For 10 crystals that contain nitrogen, the table gives the band gaps as we calculate them with PBEsol, using Quantum ESPRESSO. The crystal structures come from an earlier relaxation with PBE. The formula alone gives the mean atomic mass, so this column is not a calculated result.

```
crystal,band gap (eV),mean atomic mass (u)
WMoN2 (P3m1),0.00,76.95
TaNbCN (R3m),0.00,74.97
HfTiN2 (P4/mmm),0.00,63.59
TiWN (P3m1),0.00,81.90
YSc2InN4 (I-4m2),0.73,43.71
Sc3AlN4 (P-6m2),0.95,27.23
YAl2BN4 (P3m1),1.90,26.21
AlGa5N6 (P31m),2.05,38.30
SrCaNCl (R3m),2.09,44.29
BeSiN2 (Pna2_1),4.97,16.28
```

As a tendency, the table pairs a higher mean atomic mass with a smaller band gap. SrCaNCl and Sc3AlN4 go against this tendency: SrCaNCl has the higher mean atomic mass (44.29 u against 27.23 u), yet its band gap is larger, 2.09 eV against 0.95 eV.

Band gaps calculated with PBEsol usually come out smaller than measured band gaps. Calculations like these cannot tell whether every listed crystal can be made, and some exist only on paper.